**Calculated surface energy and mean nearest-neighbour distance of films that contain oxygen**

Listed here are 10 films that contain oxygen with their surface energy and mean nearest-neighbour distance. All values were calculated with PET-OMat-S in UPET.

| crystal | crystal structure | film | surface energy (J/m²) | mean nearest-neighbour distance (Å) |
|---|---|---|---|---|
| Mg2As2O7(110) | C2/m | 5.1 Å | 0.6 | 1.770 |
| TiRuO4(010) | Cmmm | 9.9 Å | 0.6 | 1.926 |
| SrMoSnO6(11-20) | P312 | 5.3 Å | 0.6 | 1.934 |
| SrCoGe2O6(001) | C2/c | 7.9 Å | 0.7 | 1.853 |
| LuPO4(110) | I4_1/amd | 4.8 Å | 0.9 | 1.666 |
| TaCrO4(110) | I4_1md | 4.7 Å | 1.1 | 1.897 |
| IrWO4(010) | Cmmm | 6.7 Å | 1.2 | 1.989 |
| LiAlO2(001) | P4_12_12 | 4.7 Å | 1.6 | 1.740 |
| Ta2ZnO6(001) | P4_2/mnm | 18.3 Å | 1.6 | 1.941 |
| TiNiO3(0001) | R-3 | 4.5 Å | 1.8 | 1.827 |

Between surface energy and mean nearest-neighbour distance, the table shows no evident trend.